The following table summarizes calculated maximum atomic spin moments for 9 crystals that contain arsenic. The calculations employed r2SCAN as implemented in VASP 6.6.1. All calculations were performed on structures previously relaxed at the PBEsol level. The mean atomic mass is not a computed quantity but follows directly from the chemical formula.

| crystal | mean atomic mass (u) | max. spin moment of an atom (μB) |
|---|---|---|
| LaCoAsO (P4/nmm) | 72 | 0.616 |
| Rb2VAsP (Immm) | 66 | 1.986 |
| KFe2As2 (I4/mmm) | 60 | 1.384 |
| GdYAs2 (R-3m) | 99 | 6.794 |
| V2In3As3 (R32) | 84 | 2.166 |
| Eu2Sc2As2C (P-6m2) | 79 | 6.459 |
| GdAs (rock salt) | 116 | 6.786 |
| Na2Mn2BiAs (P4mm) | 73 | 3.971 |
| Cr2GaAs (P2_1) | 62 | 2.035 |

Crystals with a higher mean atomic mass tend to have a larger maximum atomic spin moment. A counterexample is given by LaCoAsO and Cr2GaAs. With a mean atomic mass of 72 u, LaCoAsO exceeds Cr2GaAs (62 u) in this respect, but its maximum atomic spin moment, 0.616 μB, is smaller than the 2.035 μB found for Cr2GaAs. Among the crystals considered, GdYAs2 has the largest maximum atomic spin moment (6.794 μB), while LaCoAsO has the smallest (0.616 μB).

Calculations of this sort leave open whether all the crystals can be produced, as some of them have not been realised beyond theory.